Values of work function, surface energy, mean nearest-neighbour distance and band gap are given for 7 films with (100) faces that contain sulfur. All were calculated with PBEsol in GPAW 26.7.0.

```
crystal        crystal structure    film  work function (eV)  surface energy (J/m²)  mean nearest-neighbour distance (Å)  band gap (eV)
FeS2(100)                   Pnnm   8.8 Å                 4.8                  2.150                                 2.14          0.000
Ga3SbS4(100)              I4/mmm  13.5 Å                 4.2                  0.233                                 2.58          0.000
CdPb2S3(100)                Immm   6.0 Å                 4.5                  0.725                                 2.75          0.000
CuSbS2(100)               Pmn2_1   7.7 Å                 4.5                  0.229                                 2.37          0.000
PdSeS(100)                Pca2_1   5.7 Å                 4.9                  0.796                                 2.26          0.000
BaNiS2(100)               P4/nmm  10.8 Å                 3.9                  0.713                                 2.44          0.000
ScCu2PS2(100)             I4/mmm   7.3 Å                 5.8                  0.838                                 2.31          0.000
```

Across the table, the mean nearest-neighbour distance ranges from 2.14 Å for FeS2(100) to 2.75 Å for CdPb2S3(100). A larger mean nearest-neighbour distance mostly goes with a smaller work function in this set. The tendency does not hold in every case. Compare CdPb2S3(100) and BaNiS2(100): the former has the larger mean nearest-neighbour distance (2.75 Å against 2.44 Å), but its work function is larger (4.5 eV against 3.9 eV).